## The surface energy and mean nearest-neighbour distance of films that contain indium

Using PET-MAD-S 1.6 in UPET 0.3.1, we obtain the surface energy and mean nearest-neighbour distance of 12 films that contain indium. The table below lists the results.

```
crystal,crystal structure,film,surface energy (J/m²),mean nearest-neighbour distance (Å)
Sc3InN4(11-20),R-3m,8.0 Å,2.72,2.14
ScInN2(010),Pmmn,6.9 Å,1.13,2.25
Sc2InN3(010),Immm,6.8 Å,1.23,2.23
ScAl2InN4(11-20),P3m1,6.6 Å,1.58,1.91
Sc4InN5(100),C2/m,18.4 Å,3.49,2.16
InBSb2(11-20),P3m1,4.0 Å,0.29,2.35
Ga3In2As5(11-20),R3m,6.2 Å,0.64,2.50
In2SbAs(010),Cm,13.4 Å,0.49,2.68
Sc5InN6(010),Cmmm,13.7 Å,1.41,2.21
AlIn4P5(11-20),R3m,4.1 Å,0.62,2.43
ScInAu2(110),Heusler,4.7 Å,0.98,2.83
ZnAlInS4(11-20),R3m,4.0 Å,0.35,2.34
```

On the whole, the surface energy falls as the mean nearest-neighbour distance rises, with some exceptions. Compared with InBSb2(11-20), ScInAu2(110) has a larger mean nearest-neighbour distance, 2.83 Å against 2.35 Å, but a surface energy that is higher, 0.98 J/m² against 0.29 J/m². ScInAu2(110) has the largest mean nearest-neighbour distance in the table, 2.83 Å, and ScAl2InN4(11-20) has the smallest, 1.91 Å.